Table of mean nearest-neighbour distance and formation energy for crystals of space group P2 that contain oxygen

The values of mean nearest-neighbour distance and formation energy shown here for 13 crystals of space group P2 that contain oxygen come from SevenNet-0 calculations carried out in SevenNet 0.13.0. The mean atomic mass is not a calculated result. It follows directly from the chemical formula.

```
crystal	mean nearest-neighbour distance (Å)	formation energy (eV/atom)	mean atomic mass (u)
SnCO4	1.5322	-1.1849	32.45
GeCO4	1.4881	-1.2568	24.77
SiGe2Sn3O12	1.7755	-1.6860	40.08
SiGe2SnO8	1.8637	-1.8096	35.00
SiCO4	1.4506	-1.8255	17.35
Si2GeSn3O12	1.7395	-1.8793	37.61
Nb2GaInO8	1.9578	-2.2300	41.53
TaNbIn2O8	1.9806	-2.3020	52.62
ZrHfSi2O8	1.8131	-2.9046	37.82
Hf2TiSnO8	1.9952	-2.9623	54.30
HfSiO4	1.7175	-3.0854	45.10
LuScNb2O8	1.9767	-3.0990	44.48
Zr3HfO8	2.0625	-3.4103	48.35
```

The mean nearest-neighbour distance is largest for Zr3HfO8 and smallest for SiCO4, at 2.0625 Å and 1.4506 Å respectively. On the whole, crystals with a higher mean atomic mass also have a larger mean nearest-neighbour distance, though the trend is not strict. One exception is HfSiO4 against SiGe2SnO8: HfSiO4 has the higher mean atomic mass (45.10 u against 35.00 u), yet its mean nearest-neighbour distance is smaller, at 1.7175 Å compared with 1.8637 Å. In SiCO4 1.4506 Å, GeCO4 1.4881 Å, SnCO4 1.5322 Å, where only one element moves down its group of the periodic table, the mean nearest-neighbour distance goes up each time.